**Computed minimum direct gap and mean nearest-neighbour distance for films with (100) faces**

What the table holds is the minimum direct gap and mean nearest-neighbour distance of 15 films with (100) faces, and every value comes from a PBE calculation run in VASP 6.6.1.

```
crystal        crystal structure    film  minimum direct gap (eV)  mean nearest-neighbour distance (Å)
CsClO3(100)               Pmn2_1  13.1 Å                      5.3                                 1.85
SiO2(100)                 rutile  10.6 Å                      4.6                                 1.75
MgTiO3(100)                 C2/m  19.0 Å                      3.5                                 1.87
HfTiO4(100)                 P2_1   9.9 Å                      2.4                                 1.95
KLaTi2O6(100)              I-42m   8.3 Å                      2.2                                 2.01
LuInO3(100)                 C2/m  11.7 Å                      2.2                                 2.16
TiO2(100)                 rutile   7.0 Å                      2.0                                 1.88
ZnSiN2(100)               Pna2_1  10.6 Å                      2.0                                 1.77
Cd5Te2S3(100)              I-4m2   4.4 Å                      1.4                                 2.58
In2SeS(100)               Pmn2_1   8.2 Å                      1.3                                 2.53
Al2SbAs(100)               P-4m2  19.1 Å                      1.2                                 2.56
In3AsP2(100)               I-4m2   6.4 Å                      1.0                                 2.59
InTe(100)                 I4/mcm   4.3 Å                      0.8                                 3.03
In3SbAs2(100)               Imm2   8.9 Å                      0.8                                 2.70
In3Sb2P(100)               I-4m2   9.1 Å                      0.5                                 2.72
```

As a rough rule in this table, a larger mean nearest-neighbour distance goes along with a smaller minimum direct gap, with some exceptions. Not every pair fits. With 1.95 Å, HfTiO4(100) has a larger mean nearest-neighbour distance than ZnSiN2(100) (1.77 Å), and still its minimum direct gap of 2.4 eV is larger than that of ZnSiN2(100), 2.0 eV.